## Table: volume per atom, formation energy and minimum direct gap of crystals of space group P4/mmm

Using SIESTA at the PBE level, we calculated the volume per atom, formation energy and minimum direct gap of 7 crystals of space group P4/mmm. The values are listed below. The mean atomic mass needs no calculation, since it follows from the formula alone. PBE usually gives volumes slightly larger than measured, and so densities slightly too low. Calculations of this kind do not tell us whether all of these crystals can actually be made, and some of them exist only on paper.

```json
[
  {"crystal": "SrZr2SnO6", "volume per atom (Å³)": 14.55, "formation energy (eV/atom)": -2.889, "mean atomic mass (u)": 48, "minimum direct gap (eV)": 2.803},
  {"crystal": "SrLi4Te2Br2", "volume per atom (Å³)": 30.43, "formation energy (eV/atom)": -1.361, "mean atomic mass (u)": 59, "minimum direct gap (eV)": 2.450},
  {"crystal": "BaTi2PbO6", "volume per atom (Å³)": 12.81, "formation energy (eV/atom)": -2.815, "mean atomic mass (u)": 54, "minimum direct gap (eV)": 1.936},
  {"crystal": "Ti2SnPbO6", "volume per atom (Å³)": 12.44, "formation energy (eV/atom)": -2.407, "mean atomic mass (u)": 52, "minimum direct gap (eV)": 1.324},
  {"crystal": "Ca2ScNbO6", "volume per atom (Å³)": 13.11, "formation energy (eV/atom)": -3.157, "mean atomic mass (u)": 31, "minimum direct gap (eV)": 1.313},
  {"crystal": "ScAlN2", "volume per atom (Å³)": 10.22, "formation energy (eV/atom)": -1.609, "mean atomic mass (u)": 25, "minimum direct gap (eV)": 0.719},
  {"crystal": "SrPbO2", "volume per atom (Å³)": 18.03, "formation energy (eV/atom)": -2.002, "mean atomic mass (u)": 82, "minimum direct gap (eV)": 0.430}
]
```

The volume per atom ranges from 10.22 Å³ for ScAlN2 to 30.43 Å³ for SrLi4Te2Br2. There is a general tendency for the volume per atom to rise with the mean atomic mass: a higher mean atomic mass mostly goes with a larger volume per atom. BaTi2PbO6 and SrZr2SnO6 go against this tendency. The mean atomic mass is higher for BaTi2PbO6 (54 u) than for SrZr2SnO6 (48 u), whereas the volume per atom of BaTi2PbO6, 12.81 Å³, is smaller than that of SrZr2SnO6, 14.55 Å³. The same is true of Ti2SnPbO6 and Ca2ScNbO6. With a mean atomic mass of 52 u, Ti2SnPbO6 sits above Ca2ScNbO6 at 31 u, yet the volume per atom of Ti2SnPbO6 (12.44 Å³) is smaller than that of Ca2ScNbO6 (13.11 Å³). For the 3 crystals that contain strontium, the mean volume per atom comes to 21.00 Å³. For all other crystals it is 12.14 Å³.